I calculated the density, mean nearest-neighbour distance and formation energy of 14 crystals of three elements with PET-MAD-S 1.6, running UPET 0.3.1, and set out the values in the table below. I have included the mean atomic mass for reference. It is taken from the formula, not computed.

```
crystal   structure  density (g/cm³)  mean nearest-neighbour distance (Å)  mean atomic mass (u)  formation energy (eV/atom)
CsScCl4    P4_2/nmc             2.30                                 2.55                 53.28                     -2.3387
GaInS3         C2/m             4.27                                 2.34                 56.14                     -0.8052
Si2Ge3Sn      I-4m2             4.59                                 2.46                 65.46                      0.0550
Cs2TeI6       Fm-3m             4.61                                 3.23                128.31                     -1.1211
In7As6P          R3             5.44                                 2.61                 91.73                     -0.3783
SrCdSn2        Amm2             5.90                                 3.11                109.36                     -0.2966
SrRuN2       P4/nmm             6.20                                 2.08                 54.18                     -0.2695
Al4CuAu        Cmme             6.39                                 2.58                 61.41                     -0.1457
Tl2BrF       P4/mmm             6.77                                 3.14                126.92                     -1.3057
GaInBi2       P-4m2             7.10                                 2.81                150.63                     -0.0482
TaInS2     P6_3/mmc             7.15                                 2.56                 89.97                     -1.0312
Mo2SiC         R-3m             7.58                                 2.26                 58.00                     -0.0942
Hf2TaC3       P-3m1            13.26                                 2.27                 95.66                     -1.0159
Ta6PtRh      P4/mmm            16.76                                 2.76                172.96                     -0.1785
```

The formation energy ranges from -2.3387 eV/atom for CsScCl4 to 0.0550 eV/atom for Si2Ge3Sn. The formation energy gives little indication of the density here. The two do not appear to be related in any clear way. The formation energy hardly distinguishes TaInS2 from Hf2TaC3, being -1.0312 eV/atom and -1.0159 eV/atom respectively. Their density does: 7.15 g/cm³ for TaInS2, 13.26 g/cm³ for Hf2TaC3.